The table lists the density and density of states near the Fermi level of 13 crystals of three elements. All values were calculated with r2SCAN in VASP.

```
crystal          structure  density (g/cm³)  DOS within 0.2 eV of the Fermi level (states/eV per atom)
AlPtW6                Pm-3            17.92                                                      0.378
Ta4CN2              I4/mmm            15.09                                                      0.395
CuAu2Bi            Heusler            14.21                                                      0.482
CoPt3Si4                Pm            11.12                                                      0.255
TaNb2N3             I4/mmm            10.51                                                      0.417
AgWO3     cubic perovskite             9.51                                                      0.216
LuGa5Co             P4/mmm             8.44                                                      0.262
TiNb3N4              Pm-3m             7.43                                                      0.492
TiNbGe2               Cmmm             7.24                                                      0.494
V6SiAs                Pm-3             6.54                                                      0.961
Zr2TiN            P6_3/mmc             6.03                                                      0.747
TiNbO4                Cmmm             5.09                                                      0.573
WMoS6               P4/mmm             3.87                                                      0.616
```

Crystals with a higher density mostly have a lower density of states near the Fermi level. Ta4CN2 does not fit this pattern when set beside AgWO3. Its density is higher, 15.09 g/cm³ against 9.51 g/cm³. Its density of states near the Fermi level is higher, 0.395 states/eV per atom against 0.216 states/eV per atom. No crystal in the table exceeds the density of states near the Fermi level of V6SiAs, which is 0.961 states/eV per atom. None falls below that of AgWO3, which is 0.216 states/eV per atom.